## Calculated density of states at the Fermi level and density of states near the Fermi level of single layers

Below are the density of states at the Fermi level and density of states near the Fermi level of 6 single layers. All values come from PBE+D3(BJ) calculations run in GPAW.

| crystal | DOS at the Fermi level (states/eV per atom) | DOS within 0.2 eV of the Fermi level (states/eV per atom) |
|---|---|---|
| TiSnSe4 | 0.199 | 0.208 |
| WMoTe4 | 0.194 | 0.194 |
| LiC12 | 0.186 | 0.166 |
| TaMoSe4 | 0.561 | 0.611 |
| Ta2PdSe6 | 0.185 | 0.151 |
| YCl | 2.053 | 1.588 |

Sorted by density of states near the Fermi level, the crystals stand in exactly the same order as sorted by density of states at the Fermi level.